For this part of the report we calculated the formation energy and volume per atom of 9 crystals of three elements using MACE-MPA-0 in MACE 0.3.16, and the results are collected in the table.

| crystal | structure | formation energy (eV/atom) | volume per atom (Å³) |
|---|---|---|---|
| Fe2Co3Ni3 | P4mm | -0.034 | 11.248 |
| Ta3CN2 | P-6m2 | -0.787 | 11.008 |
| Al2In3Sb5 | C2 | -0.139 | 33.373 |
| MnCo4Ni3 | P-4m2 | 0.000 | 11.192 |
| AlIn3Sb4 | Pmm2 | -0.128 | 34.390 |
| ZnTe2O5 | Pbcn | -1.305 | 15.330 |
| BaTiO3 | Amm2 | -3.232 | 13.488 |
| LiAuTe | Fddd | -0.538 | 26.805 |
| NiPt5Si3 | Amm2 | -0.592 | 14.409 |

AlIn3Sb4 comes out with the largest volume per atom in the table, 34.390 Å³, while Ta3CN2 has the smallest, 11.008 Å³. Comparing the formation energy with the volume per atom does not show a clear pattern for these crystals. On average, the volume per atom is 12.283 Å³ for the 3 crystals that contain nickel and 22.399 Å³ for the rest.